For 8 crystals that contain arsenic, the table gives the effective electron mass and band gap as calculated with TPSS in VASP. PBE supplies the relaxed structures on which these calculations rest. The column of mean atomic mass needs no calculation. We read it off the formula.

```
crystal        structure  electron mass (mₑ)  mean atomic mass (u)  band gap (eV)
PbSbAsO6            P312               0.357                 55.54            2.0
Al2InAs2P           Imm2               0.105                 58.27            1.5
Al4As3P             P3m1               0.350                 45.46            1.8
AlGa2InAs4            Cm               0.031                 72.62            0.4
K4Na4Si3GeAs8         C2               0.956                 50.23            0.9
B5Sb3As2             R3m               0.308                 56.92            0.6
Al2Ga3As4P           R3m               0.076                 59.38            1.0
AlGaInAs3           Imm2               0.036                 72.72            0.4
```

The effective electron mass and the mean atomic mass mostly move in opposite directions in this table. The tendency fails for PbSbAsO6 against Al4As3P: the effective electron mass of PbSbAsO6 is larger (0.357 mₑ versus 0.350 mₑ), and still its mean atomic mass is higher (55.54 u versus 45.46 u).

Of all entries, K4Na4Si3GeAs8 shows the largest effective electron mass (0.956 mₑ), while AlGa2InAs4 shows the smallest effective electron mass (0.031 mₑ). The mean effective electron mass comes to 0.120 mₑ for the 5 crystals that contain aluminium, against 0.540 mₑ for the rest. Keep in mind that calculations like these do not reveal whether the crystals can all be made. Some of them exist only on paper.